This table covers 12 crystals that contain germanium. Its columns hold the bulk modulus, density and shear modulus, which we obtain from PET-OMat-S calculations in UPET.

```
crystal             bulk modulus (GPa)  density (g/cm³)  shear modulus (GPa)
ZrCo6Si4Ge2 (P3m1)               188.2            7.211                114.8
Co4Ni4Si3Ge (Pm)                 199.9            7.878                 80.2
PdIr3Ge4 (Pm)                    159.7           12.509                 67.1
NiMoSiGe (P2_1/m)                155.3            7.324                 62.5
Ni6Si2Ge (P-6)                   176.5            7.814                 57.4
Y2Ru2SiGe (Pmn2_1)               121.0            7.210                 49.7
Si2GeSn (Pmm2)                    61.5            4.160                 39.4
ZrSi5Ge2C4 (Pmm2)                130.2            4.049                 38.9
Ge4Sn (I-4m2)                     50.5            5.154                 33.6
Ge2TeSe (R-3m)                    51.9            5.871                 31.8
Ge7Sn5 (P3)                       47.1            5.257                 29.3
Ge4SnTe4S (Cm)                    30.0            5.622                 16.7
```

The density ranges from 4.049 g/cm³ for ZrSi5Ge2C4 to 12.509 g/cm³ for PdIr3Ge4. Where the density is higher, the shear modulus tends to be higher too. Compare Ge4SnTe4S and ZrSi5Ge2C4. The density of Ge4SnTe4S is higher, 5.622 g/cm³ against 4.049 g/cm³, but its shear modulus is lower: 16.7 GPa against 38.9 GPa. ZrCo6Si4Ge2 and NiMoSiGe have nearly the same density, 7.211 g/cm³ and 7.324 g/cm³, yet their shear modulus differs clearly: 114.8 GPa against 62.5 GPa. On average, the density is 5.048 g/cm³ for the 4 crystals that contain tin and 7.483 g/cm³ for the others.